# Table of volumes per atom for crystals of space group Pmmm that contain germanium

Calculations with PBE, carried out in Quantum ESPRESSO 7.5, gave the volumes per atom of 10 crystals of space group Pmmm that contain germanium shown in the table. The mean atomic mass in the table was obtained from the chemical formula and was not a result of the calculations.

| crystal | mean atomic mass (u) | volume per atom (Å³) |
|---|---|---|
| SiGe2SnO8 | 35 | 10.0 |
| CsGeI2Cl | 99 | 39.2 |
| Si3GeO8 | 24 | 8.4 |
| Ta2SiGe | 116 | 16.4 |
| Zr2SiGe | 71 | 18.9 |
| ZrHfTiGeO8 | 43 | 11.6 |
| Cr3GeO8 | 30 | 9.7 |
| ZrTaSiGe | 93 | 17.5 |
| HfTiSiGe | 82 | 17.0 |
| Ge3SnO8 | 39 | 10.5 |

In most cases, a higher mean atomic mass was accompanied by a larger volume per atom. An exception was Ta2SiGe, whose mean atomic mass of 116 u exceeded the 71 u of Zr2SiGe, while its volume per atom of 16.4 Å³ was smaller than the 18.9 Å³ of Zr2SiGe. The 5 crystals that contain oxygen had a mean volume per atom of 10.0 Å³, compared with 21.8 Å³ for the remainder.